## Results for crystals that contain nitrogen: minimum optical phonon frequency, Young's modulus, maximum zone-centre phonon frequency without LO shift and bulk modulus

This table gives calculated values of the minimum optical phonon frequency, Young's modulus, maximum zone-centre phonon frequency without LO shift and bulk modulus for 11 crystals that contain nitrogen. All calculations were carried out with MACE-MPA-0 in MACE.

```
crystal	structure	min. optical phonon at Γ (cm⁻¹)	Young's modulus (GPa)	max. phonon at Γ, no LO shift (cm⁻¹)	bulk modulus (GPa)
ScNbBr2N2	P-6m2	30.65	44	945	61.02
HfGeN2O	Cc	77.22	59	685	44.23
Mg6Zn2BN	P4/mmm	70.24	77	557	55.18
Sn3N4	P31c	63.61	108	698	112.41
ZrNbN2	P4/mmm	-27.17	256	425	291.71
ZrMoCN	R3m	86.69	263	459	227.47
Hf3Ge3N8	R-3m	-26.37	283	731	210.62
Ta2Cr2CN3	C2/m	89.85	287	623	194.53
SiSn2N4	spinel	90.01	304	708	196.08
Zr2HfN3	P2_1/m	92.64	334	482	257.40
TiMo3N4	P-6m2	93.58	459	591	365.01
```

The Young's modulus ranges from 44 GPa for ScNbBr2N2 to 459 GPa for TiMo3N4. Crystals with a higher bulk modulus tend to have a higher Young's modulus as well, although the trend is not perfect.

Compare ZrNbN2 with SiSn2N4: ZrNbN2 has the higher bulk modulus (291.71 GPa against 196.08 GPa) but the lower Young's modulus (256 GPa against 304 GPa). Comparing ZrMoCN with Ta2Cr2CN3 gives another counter-example: the bulk modulus of ZrMoCN is 227.47 GPa and that of Ta2Cr2CN3 is 194.53 GPa, so ZrMoCN has the higher bulk modulus, but its Young's modulus is lower, at 263 GPa against 287 GPa. Look down the phonon frequencies in the table above. A negative number there stands for an imaginary frequency, and this tells us that the structure is unstable in this form.